### Crystals of space group Cmm2 that contain selenium compared by mean nearest-neighbour distance, maximum zone-centre phonon frequency without LO shift and lattice parameter b

Below are mean nearest-neighbour distance, maximum zone-centre phonon frequency without LO shift and lattice parameter b for 7 crystals of space group Cmm2 that contain selenium. All numbers come from SevenNet-0+D3(BJ) calculations run in SevenNet.

| crystal | mean nearest-neighbour distance (Å) | max. phonon at Γ, no LO shift (cm⁻¹) | b (Å) |
|---|---|---|---|
| Zn2CdHgTe2Se2 | 2.58 | 183.22 | 8.657 |
| ZnAl2Se2S2 | 2.32 | 409.77 | 7.534 |
| ZnIn2Se2S2 | 2.43 | 292.51 | 8.094 |
| Sc2ZnSe2S2 | 2.42 | 311.92 | 8.237 |
| ZrHfTi2Se8 | 2.54 | 254.89 | 8.825 |
| Zn2BeCdTe2Se2 | 2.41 | 459.22 | 8.389 |
| ZnGa2Se2S2 | 2.35 | 301.65 | 7.600 |

In general, lattice parameter b and mean nearest-neighbour distance go up together here, with a few departures. Not every pair fits. Zn2BeCdTe2Se2 has 8.389 Å for the lattice parameter b and ZnIn2Se2S2 has 8.094 Å, but the mean nearest-neighbour distance of Zn2BeCdTe2Se2 (2.41 Å) is smaller than that of ZnIn2Se2S2 (2.43 Å). Between ZnAl2Se2S2 (7.534 Å) and ZrHfTi2Se8 (8.825 Å) lies the whole spread of lattice parameter b in this table.